For 16 crystals that contain sulfur, we calculated the transverse speed of sound and longitudinal speed of sound with MACE-MPA-0+D3(BJ), using MACE 0.3.16. The results are collected in the following table.

| crystal | structure | transverse speed of sound (km/s) | longitudinal speed of sound (km/s) |
|---|---|---|---|
| BaCSIN | P2_1/m | 1.633 | 3.253 |
| ZrHfSN2 | Cm | 2.745 | 5.570 |
| Na3SbS4 | I-43m | 1.731 | 3.715 |
| Sb4Te3S3 | C2/m | 1.450 | 2.801 |
| Cd8Te6SeS | Pmm2 | 1.449 | 3.204 |
| Zn5HgS6 | Pm | 2.322 | 4.734 |
| In2CdSe3S | P1 | 1.683 | 3.199 |
| Hg3TeS2 | C2 | 1.211 | 2.190 |
| NaLiY2S4 | P1 | 3.300 | 5.595 |
| GaTlCu2S4 | I-4 | 2.054 | 4.343 |
| Lu4S5O | C2 | 2.072 | 4.298 |
| GaCu2BS4 | I-4 | 3.028 | 5.914 |
| Lu4SO5 | C2 | 2.307 | 4.541 |
| Hg8Te6SeS | Pmm2 | 1.236 | 2.629 |
| Zn2Cd2TeSe2S | P3m1 | 1.768 | 3.714 |
| In2CdSeS3 | P1 | 1.953 | 3.596 |

Crystals with a higher longitudinal speed of sound mostly have a higher transverse speed of sound as well. This does not hold for Na3SbS4 and In2CdSeS3. The longitudinal speed of sound of Na3SbS4 is higher (3.715 km/s against 3.596 km/s), but its transverse speed of sound of 1.731 km/s is lower than the 1.953 km/s of In2CdSeS3.